Calculated with HSE06 in VASP, the minimum direct gap and effective electron mass of 6 crystals that contain mercury are collected in the table below. The crystal structures had been relaxed with PBEsol before these calculations. The mean atomic mass is not a calculated result but follows from the formula.

\begin{tabular}{lrrrr}
\hline
crystal & structure & minimum direct gap (eV) & electron mass (mₑ) & mean atomic mass (u) \\
\hline
Hg6TeS5 & P31m & 0.306 & 0.03 & 124.29 \\
Ag2HgSnSe3S & Cm & 0.452 & 0.06 & 100.50 \\
Mg2ZnHgTe4 & Cm & 1.752 & 0.14 & 103.12 \\
Tl2HgSiTe4 & I-42m & 0.859 & 0.16 & 143.48 \\
Na2HgSnSe3S & Cm & 1.653 & 0.17 & 79.28 \\
Li2HgSnSe3S & Cm & 1.881 & 0.18 & 75.27 \\
\hline
\end{tabular}

The effective electron mass ranges from 0.03 mₑ for Hg6TeS5 to 0.18 mₑ for Li2HgSnSe3S. In general, a larger minimum direct gap goes with a larger effective electron mass in this table. With a minimum direct gap of 1.752 eV, Mg2ZnHgTe4 exceeds Tl2HgSiTe4 (0.859 eV) in this respect, yet the effective electron mass of Mg2ZnHgTe4, 0.14 mₑ, is smaller than that of Tl2HgSiTe4, 0.16 mₑ.